### Bismuth-doped crystals and their computed maximum atomic spin moment, gap between filled and empty levels and substitution energy

For 8 bismuth-doped crystals I ran PBE calculations in SIESTA 5.4.2. The table shows the resulting maximum atomic spin moment, gap between filled and empty levels and substitution energy.

| crystal | crystal structure | defect | max. spin moment of an atom (μB) | gap between filled and empty levels (eV) | substitution energy (eV) |
|---|---|---|---|---|---|
| ZrHfSi2O8 | I-4m2 | Bi-doped, cell of 36 atoms | 0.35 | 0.508 | 8.85 |
| TiSi2O6 | C222 | Bi-doped, cell of 36 atoms | 0.18 | 0.438 | 8.44 |
| SiO2 | P6_322 | Bi-doped, cell of 36 atoms | 0.18 | 0.418 | 6.90 |
| CaLa2SnO6 | R-3 | Bi-doped, cell of 40 atoms | 0.16 | 0.000 | 2.88 |
| CdZnS2 | P-4m2 | Bi-doped, −1.5% biaxial strain in the (001) plane, cell of 32 atoms | 0.43 | 0.000 | 2.68 |
| MgMn2Te3 | P-3m1 | Bi-doped, cell of 36 atoms | 4.32 | 0.000 | 1.09 |
| CoCl2 | I-42d | Bi-doped, cell of 30 atoms | 2.37 | 0.000 | 0.34 |
| CdPtF6 | R-3 | Bi-doped, cell of 32 atoms | 0.16 | 0.122 | −2.48 |

Averaged over the 3 crystals that contain silicon, the gap between filled and empty levels is 0.455 eV. For the rest it is 0.024 eV. As a rough trend, the entries with a larger gap between filled and empty levels also have a higher substitution energy. It doesn't hold for every pair. For Bi-doped CdPtF6 I get a gap between filled and empty levels of 0.122 eV and a substitution energy of −2.48 eV, for Bi-doped CaLa2SnO6 a gap between filled and empty levels of 0.000 eV and a substitution energy of 2.88 eV, so Bi-doped CdPtF6 has the larger gap between filled and empty levels but its substitution energy is lower.

Each defect is neutral, and its energy assumes atoms are exchanged with the pure elements.